We calculate minimum direct gaps for 7 crystals of three elements with RPBE+U, using VASP 6.6.1, and list them below. The crystal structures come from an earlier relaxation with PBE. The calculations do not produce the mean atomic mass. The formula determines it.

| crystal | mean atomic mass (u) | minimum direct gap (eV) |
|---|---|---|
| Na3VO4 (I-42m) | 23 | 4.42 |
| Na3BiO4 (I-42m) | 43 | 1.67 |
| ZnCdO2 (P3m1) | 52 | 0.17 |
| MgZnO2 (P3m1) | 30 | 2.15 |
| ZnSnO2 (P3m1) | 54 | 0.82 |
| Na3PO4 (I-42m) | 20 | 4.25 |
| Zn3Se2S (P6_3mc) | 64 | 1.86 |

A larger minimum direct gap mostly comes with a lower mean atomic mass. Compare Zn3Se2S with ZnCdO2: the minimum direct gap of Zn3Se2S is larger at 1.86 eV (against 0.17 eV), but its mean atomic mass of 64 u is higher than the 52 u of ZnCdO2. The mean minimum direct gap is 1.25 eV for the 4 crystals that contain zinc and 3.45 eV for all others. Of all entries, ZnCdO2 shows the smallest minimum direct gap, 0.17 eV, and Na3VO4 the largest minimum direct gap, 4.42 eV.